This table contains 11 crystals of two elements with their mean nearest-neighbour distance, density of states near the Fermi level and density, calculated with PBEsol+SOC in VASP. Mean atomic masses are obtained from the formulas and are independent of the calculations.

```
crystal              mean nearest-neighbour distance (Å)  DOS within 0.2 eV of the Fermi level (states/eV per atom)  mean atomic mass (u)  density (g/cm³)
RuSi (CsCl type)                                   2.521                                                       0.13                 64.58            8.696
TlBi2 (P6/mmm)                                     3.298                                                       0.47                207.45           11.097
CdSe (rock salt)                                   2.820                                                       0.31                 95.69            7.088
VRe (CsCl type)                                    2.604                                                       0.47                118.58           14.479
NbMo3 (Fm-3m)                                      2.741                                                       0.53                 95.19            9.972
LuAl2 (cubic Laves)                                2.869                                                       0.59                 76.31            6.733
GeSn (I-4m2)                                       2.835                                                       0.43                 95.67            6.994
ScRu (CsCl type)                                   2.744                                                       0.92                 73.01            7.619
HfRu (CsCl type)                                   2.773                                                       0.22                139.78           14.140
TiH2 (fluorite)                                    1.895                                                       0.56                 16.63            3.954
YAl2 (cubic Laves)                                 2.919                                                       0.60                 47.62            3.989
```

The largest value of density belongs to VRe (14.479 g/cm³), the smallest to TiH2 (3.954 g/cm³). The data show a general tendency for density to increase as mean atomic mass increases. The tendency does not hold for GeSn compared with RuSi. Although GeSn has the higher mean atomic mass (95.67 u, against 64.58 u for RuSi), its density of 6.994 g/cm³ is lower than the 8.696 g/cm³ of RuSi. Density is lower for GeSn than for RuSi. The atoms of GeSn are heavier, so this is due to their larger volume per atom: 22.7 Å³ against 12.3 Å³. The tendency also fails for TlBi2 relative to VRe. With mean atomic mass values of 207.45 u and 118.58 u, TlBi2 has the higher mean atomic mass, whereas its density of 11.097 g/cm³ is lower than the value of 14.479 g/cm³ for VRe. TlBi2 is less dense than VRe even though its atoms are heavier. The reason is that they take up more room: 31.0 Å³ per atom against 13.6 Å³.